Calculated mean nearest-neighbour distance and minimum direct gap for crystals of space group P3m1

For 15 crystals of space group P3m1 the table gives mean nearest-neighbour distance and minimum direct gap. The numbers were calculated with PBE, run in Quantum ESPRESSO. The mean atomic mass is not a calculated result. It follows directly from the formula.

```
crystal     mean nearest-neighbour distance (Å)  minimum direct gap (eV)  mean atomic mass (u)
GaB2PN2                                   1.658                      1.1                    25
Al3B3PN5                                  1.706                      1.1                    18
ZrSn3O8                                   1.938                      2.1                    48
KLiSO                                     2.101                      0.7                    24
CaGaSnH                                   2.167                      0.7                    57
LiLaO2                                    2.200                      2.1                    44
Y3Sc2BN6                                  2.268                      1.0                    38
ScCuS2                                    2.358                      1.5                    43
Y2AsN                                     2.405                      1.4                    67
Ga3InAsP3                                 2.427                      0.6                    61
Al6SbAs2P3                                2.434                      0.4                    44
MgHgS2                                    2.507                      0.7                    72
MgCd5Se3S3                                2.583                      0.8                    77
MgHgSe2                                   2.636                      0.2                    96
HgPbTe2                                   2.950                      0.4                   166
```

HgPbTe2 has the largest mean nearest-neighbour distance in the table, 2.950 Å, while GaB2PN2 has the smallest, 1.658 Å. Crystals with a higher mean atomic mass tend to have a larger mean nearest-neighbour distance as well, though not in every case. ZrSn3O8 breaks this: its mean atomic mass is higher than that of Y3Sc2BN6, 48 u against 38 u, yet its mean nearest-neighbour distance is smaller, 1.938 Å against 2.268 Å.